**Calculated minimum direct gap, density and formation energy of crystals that contain magnesium**

The table that follows gathers 13 crystals that contain magnesium together with their minimum direct gap, density and formation energy. The values are not measured but calculated, with HSE06 as implemented in the unnamed plane-wave code. Unlike the other columns, the mean atomic mass requires no calculation of the kind described here, since it is fixed by the formula.

\begin{tabular}{lrrrr}
\hline
crystal & minimum direct gap (eV) & mean atomic mass (u) & density (g/cm³) & formation energy (eV/atom) \\
\hline
MgCdPb2N4 (I-4) & 0.3 & 75.89 & 8.0 & 0.4502 \\
MgAl4As4Se (R3m) & 2.5 & 51.09 & 3.6 & -0.7571 \\
MgAg2GeSe4 (I-4) & 1.6 & 78.57 & 5.0 & -0.5763 \\
Mg5CdS6 (C2/m) & 3.1 & 35.52 & 3.3 & -1.4246 \\
MgV2O6 (C2/m) & 4.5 & 24.69 & 3.1 & -2.5384 \\
Mg2V2O7 (C2/m) & 4.4 & 23.86 & 3.3 & -2.6321 \\
MgHfN2 (I4\_1/amd) & 1.8 & 57.70 & 8.6 & -1.5355 \\
MgZn2Hg2Te5 (I-4m2) & 1.1 & 119.42 & 6.1 & -0.5523 \\
Mg2SiGeSe6 (R3) & 1.3 & 62.32 & 4.8 & -0.6208 \\
SrMg2As2 (P-3m1) & 2.3 & 57.21 & 3.8 & -1.1039 \\
Mg2AlCuSe4 (I-42m) & 2.7 & 56.88 & 3.9 & -1.1019 \\
MgPb2SeS2 (P-3m1) & 1.3 & 96.97 & 6.6 & -0.8392 \\
Mg2InCuS4 (I-42m) & 2.5 & 44.40 & 3.3 & -1.1003 \\
\hline
\end{tabular}

The formation energy ranges from −2.6321 eV/atom for Mg2V2O7 to 0.4502 eV/atom for MgCdPb2N4. On the whole, crystals with a higher formation energy have a smaller minimum direct gap, although there are exceptions. Consider Mg2AlCuSe4 and MgHfN2. The formation energy is −1.1019 eV/atom for Mg2AlCuSe4 and −1.5355 eV/atom for MgHfN2, so Mg2AlCuSe4 has the higher formation energy. Its minimum direct gap, however, is larger: 2.7 eV, as against 1.8 eV.